### Mean nearest-neighbour distance, density and effective electron mass for crystals that contain fluorine

For 6 crystals that contain fluorine we calculated the mean nearest-neighbour distance, density and effective electron mass with vdW-DF2 in SIESTA. The values are set out in the following table.

```json
[
  {"crystal": "CdSnF6 (R-3)", "mean nearest-neighbour distance (Å)": 2.085, "density (g/cm³)": 4.712, "electron mass (mₑ)": 0.52},
  {"crystal": "CsF (rock salt)", "mean nearest-neighbour distance (Å)": 3.043, "density (g/cm³)": 4.477, "electron mass (mₑ)": 0.41},
  {"crystal": "Li2ZnCdF6 (R3)", "mean nearest-neighbour distance (Å)": 1.996, "density (g/cm³)": 4.330, "electron mass (mₑ)": 0.53},
  {"crystal": "RbKCd2F6 (Fm-3m)", "mean nearest-neighbour distance (Å)": 2.447, "density (g/cm³)": 4.168, "electron mass (mₑ)": 0.43},
  {"crystal": "RbKMg2F6 (Fm-3m)", "mean nearest-neighbour distance (Å)": 2.236, "density (g/cm³)": 3.383, "electron mass (mₑ)": 0.50},
  {"crystal": "RbKCa2F6 (Fm-3m)", "mean nearest-neighbour distance (Å)": 2.446, "density (g/cm³)": 2.868, "electron mass (mₑ)": 0.54}
]
```

The largest mean nearest-neighbour distance belongs to CsF (3.043 Å) and the smallest to Li2ZnCdF6 (1.996 Å). Broadly, mean nearest-neighbour distance and effective electron mass move in opposite directions: where the mean nearest-neighbour distance is larger, the effective electron mass is usually smaller.

RbKCa2F6 and CdSnF6 are an exception: the mean nearest-neighbour distance of RbKCa2F6 is larger (2.446 Å against 2.085 Å), but its effective electron mass of 0.54 mₑ is larger than that of CdSnF6 (0.52 mₑ). RbKCd2F6 and RbKCa2F6 are almost level on mean nearest-neighbour distance, at 2.447 Å and 2.446 Å, yet the effective electron mass is 0.43 mₑ for the one and 0.54 mₑ for the other.